Here are 9 films with (111) faces, each with its density of states near the Fermi level and work function as calculated using LDA in VASP. The structures used here come from an earlier relaxation with PBE, a different method from the one used for the values.

```
crystal     crystal structure    film  DOS within 0.2 eV of the Fermi level (states/eV per atom)  work function (eV)
Zr3Al(111)         Cu3Au type   5.1 Å                                                      1.996                4.19
Ni3Pd(111)         Cu3Au type   8.4 Å                                                      1.947                5.43
Ni(111)                   fcc  16.3 Å                                                      1.883                5.43
Ta(111)                   bcc  22.0 Å                                                      1.297                4.13
VPt3(111)          Cu3Au type   4.5 Å                                                      1.041                5.81
YPb3(111)          Cu3Au type  14.1 Å                                                      0.641                3.97
CoSi2(111)           fluorite  18.6 Å                                                      0.487                5.29
LaPd3(111)         Cu3Au type  12.2 Å                                                      0.333                4.00
Au(111)                   fcc   7.2 Å                                                      0.331                5.61
```

Zr3Al(111) has the highest density of states near the Fermi level in the table, 1.996 states/eV per atom, and Au(111) the lowest density of states near the Fermi level, 0.331 states/eV per atom. As far as this table goes, the density of states near the Fermi level and the work function seem to be unrelated. The density of states near the Fermi level of LaPd3(111) (0.333 states/eV per atom) is close to that of Au(111) (0.331 states/eV per atom), but the work function is not: 4.00 eV for LaPd3(111), 5.61 eV for Au(111).